Calculated formation energy, volume per atom and net spin moment per atom of crystals of space group R-3m

The table below lists the formation energy, volume per atom and net spin moment per atom of 10 crystals of space group R-3m, all calculated with PBE+U in VASP.

| crystal | formation energy (eV/atom) | volume per atom (Å³) | net moment per atom (μB) |
|---|---|---|---|
| GdYNi7 | -0.37 | 14.17 | 0.64 |
| Mn3FeCo2O8 | -1.75 | 11.06 | 0.79 |
| K2NaVF6 | -3.19 | 15.31 | 0.00 |
| Ba2CrTeO6 | -2.47 | 15.12 | 0.00 |
| Ca2MnMoO6 | -2.56 | 13.05 | 0.00 |
| K2SrCo2F8 | -2.93 | 17.52 | 0.46 |
| Eu2Ga2Fe15C3 | 0.00 | 12.69 | 0.74 |
| BaCr3NiO8 | -2.11 | 14.74 | 0.61 |
| CaNb2V2O11 | -2.83 | 15.02 | 0.00 |
| Cd4NiO5 | -1.30 | 12.75 | 0.20 |

Look down the table and a trend appears: crystals whose formation energy is higher usually have a net spin moment per atom that is larger. Compare Ba2CrTeO6 with K2SrCo2F8. Ba2CrTeO6 has a higher formation energy, -2.47 eV/atom against -2.93 eV/atom, and still its net spin moment per atom, at 0.00 μB, is smaller than that of K2SrCo2F8, at 0.46 μB. Not all of these crystals are necessarily real. Calculations of this kind do not show which ones can be made, and a few exist only on paper.